### Volumes per atom in a set of crystals that contain hafnium

Here are 14 crystals that contain hafnium. The columns show volumes per atom. These are calculated values. The method is PBE, and the program is VASP. The mean atomic mass is known from the formula alone. The calculations do not produce it.

```
crystal   structure  mean atomic mass (u)  volume per atom (Å³)
Hf3B       P6_3/mmc                   137                  17.5
Hf3Ta2F      P6/mmm                   153                  23.3
HfAlB4       P6/mmm                    41                   9.3
ZrHf2Ge3     I4/mmm                   111                  23.9
Hf4O3         P-42m                   109                  16.7
LiHf4Br2       Immm                   126                  24.1
Hf5H2         P-3m1                   128                  17.0
Hf2TaN3        P4mm                    97                  12.7
HfSi2B2         P-1                    51                  12.6
HfTi2Ge3      P-4m2                    82                  17.5
HfMo      CsCl type                   137                  18.3
SrHfSn3        R-3m                   124                  33.6
HfPd2N4      spinel                    64                  12.0
HfO2         P2_1/c                    70                  11.7
```

Among these crystals, SrHfSn3 has the largest volume per atom. HfAlB4 has the smallest one. The volume per atom tends to follow the mean atomic mass. Crystals whose mean atomic mass is higher mostly have a volume per atom that is larger.

Hf3B and ZrHf2Ge3 break this trend. Hf3B has the higher mean atomic mass of the two, 137 u against 111 u. Yet its volume per atom is smaller: 17.5 Å³ against 23.9 Å³. HfMo and SrHfSn3 likewise go against the tendency. The mean atomic mass of HfMo is 137 u, and that of SrHfSn3 is 124 u. The higher mean atomic mass belongs to HfMo. Even so, HfMo has the smaller volume per atom. Its value is 18.3 Å³, compared with 33.6 Å³ for SrHfSn3.